# Calculated volumes per atom of crystals that contain oxygen

For 12 crystals that contain oxygen, the table lists volumes per atom. These are calculated values, obtained with rigid-ion Morse in LAMMPS. Unlike the other values, the mean atomic mass does not depend on the calculations, only on the formula.

<table>
<tr><th>crystal</th><th>volume per atom (Å³)</th><th>mean atomic mass (u)</th></tr>
<tr><td>TiSi3O8 (I-42d)</td><td>18.372</td><td>21.68</td></tr>
<tr><td>Si2GeSnO8 (C2)</td><td>16.751</td><td>31.29</td></tr>
<tr><td>SrCaO2 (P4/mmm)</td><td>15.337</td><td>39.92</td></tr>
<tr><td>SiO2 (P2_13)</td><td>14.162</td><td>20.03</td></tr>
<tr><td>Ba2ZrTiO6 (P4mm)</td><td>13.853</td><td>50.97</td></tr>
<tr><td>BaSr2Ti2SnO9 (P3m1)</td><td>12.746</td><td>44.73</td></tr>
<tr><td>Ba2SrTi3O9 (P4/mmm)</td><td>12.576</td><td>43.32</td></tr>
<tr><td>MgZnO2 (F-43m)</td><td>11.880</td><td>30.42</td></tr>
<tr><td>BaTiAl2O6 (R32)</td><td>11.195</td><td>33.52</td></tr>
<tr><td>SiSn3O8 (P2)</td><td>10.936</td><td>42.68</td></tr>
<tr><td>Mg2Zn2Ge3SnO12 (R3)</td><td>10.200</td><td>35.40</td></tr>
<tr><td>ZrSi2GeO8 (C2/m)</td><td>9.640</td><td>29.00</td></tr>
</table>

I can't see any clear relation between mean atomic mass and volume per atom in this table. TiSi3O8 has the largest volume per atom in the table, at 18.372 Å³, and ZrSi2GeO8 the smallest, at 9.640 Å³.